### Point defects in crystals that contain ruthenium: outward shift of the neighbours, density of states near the Fermi level and defect formation energy

Using the unnamed code and PBEsol, we calculated the outward shift of the neighbours, density of states near the Fermi level and defect formation energy of 11 point defects in crystals that contain ruthenium, and the table that follows lists them for each crystal.

```
crystal   crystal structure                                                                         defect  mean outward shift of neighbours (Å)  DOS within 0.4 eV of the Fermi level (states/eV per atom)  defect formation energy (eV)
NiRu                   R-3m                                                   Ni vacancy, cell of 31 atoms                                 -0.01                                                      1.394                         2.040
ThRu2              I4_1/amd            Ru vacancy, +1% biaxial strain in the (001) plane, cell of 23 atoms                                 -0.03                                                      1.120                         1.279
PtRu3                  Imm2                                            Ru-on-Pt antisite, cell of 36 atoms                                 -0.03                                                      1.041                        -0.232
RuMo                WC type  Mo-on-Ru antisite, +1.2% biaxial strain in the (0001) plane, cell of 36 atoms                                  0.02                                                      1.007                         0.872
TiVRuC                P-3m1                                      C vacancy (next to 6 V), cell of 31 atoms                                  0.06                                                      0.763                         2.051
Nb3Ru                P4/mmm                    Ru-on-Nb antisite (next to 4 Nb and 4 Ru), cell of 32 atoms                                 -0.01                                                      0.704                         0.544
ZnPdRuPb               P4mm                                            Pd-on-Zn antisite, cell of 32 atoms                                  0.02                                                      0.539                         0.675
RuMo2N3              Cmc2_1                                     Mo vacancy (site 2 of 2), cell of 35 atoms                                 -0.02                                                      0.537                         1.034
RuWO4               P-42_1m                                                    W vacancy, cell of 23 atoms                                  0.21                                                      0.336                         4.503
RuSi              CsCl type                                                   Si vacancy, cell of 31 atoms                                  0.05                                                      0.277                         0.164
RuB2                   Pmmn                                                   Ru vacancy, cell of 23 atoms                                 -0.08                                                      0.264                         4.334
```

If you compare the density of states near the Fermi level with the outward shift of the neighbours, you will not find a consistent pattern in this table. As for the outward shift of the neighbours, the two ends of the range are marked by the W vacancy in RuWO4 with 0.21 Å and by the Ru vacancy in RuB2 with -0.08 Å. All defects here are neutral, and their energies refer to atoms exchanged with the pure elements.